The table lists the mean nearest-neighbour distance, density and formation energy of 13 crystals that contain niobium, calculated with PBE in SIESTA 5.4.2. Only the chemical formula is needed for the mean atomic mass, so it is not a result of the calculations. Not all of these crystals are necessarily accessible in practice. The calculations do not address this, and some structures are purely hypothetical.

```
crystal,structure,mean nearest-neighbour distance (Å),mean atomic mass (u),density (g/cm³),formation energy (eV/atom)
Nb4C3N2,C2/m,2.0858,48.41,6.3,-0.59
Hf3NbO8,P-4m2,2.0641,63.03,9.3,-3.22
Ba3TaNbO8,R3m,2.0465,62.60,5.8,-3.05
TaNb2C3,P-6m2,2.2750,67.13,9.6,-0.23
HfTi4Nb5Si6,Amm2,2.6071,62.69,6.5,-0.72
NbNiWSi6,I4mm,2.4794,55.99,6.8,-0.31
ZrNbCN,P4/mmm,2.2566,52.54,7.4,-1.16
NbP,I4_1md,2.5468,61.94,6.4,-1.04
K2TaNbO6,R3m,2.1067,44.80,5.6,-2.69
Nb3Mo4,C2/m,2.7608,94.65,9.4,-0.12
HfNbNi6,P-6m2,2.5282,77.94,10.3,-0.40
Nb5VSn2,P-4m2,2.7100,94.11,8.5,-0.12
Ta3Nb4N7,C2/m,2.1836,72.32,11.0,-1.14
```

The largest mean nearest-neighbour distance belongs to Nb3Mo4 (2.7608 Å). The smallest belongs to Ba3TaNbO8 (2.0465 Å). In general, the formation energy is higher where the mean nearest-neighbour distance is larger. HfTi4Nb5Si6 does not follow this tendency: its mean nearest-neighbour distance is larger than that of TaNb2C3 (2.6071 Å compared with 2.2750 Å), yet its formation energy is lower (−0.72 eV/atom compared with −0.23 eV/atom). The mean nearest-neighbour distance hardly distinguishes Nb4C3N2 from Hf3NbO8, at 2.0858 Å and 2.0641 Å. The formation energy, at −0.59 eV/atom and −3.22 eV/atom, does.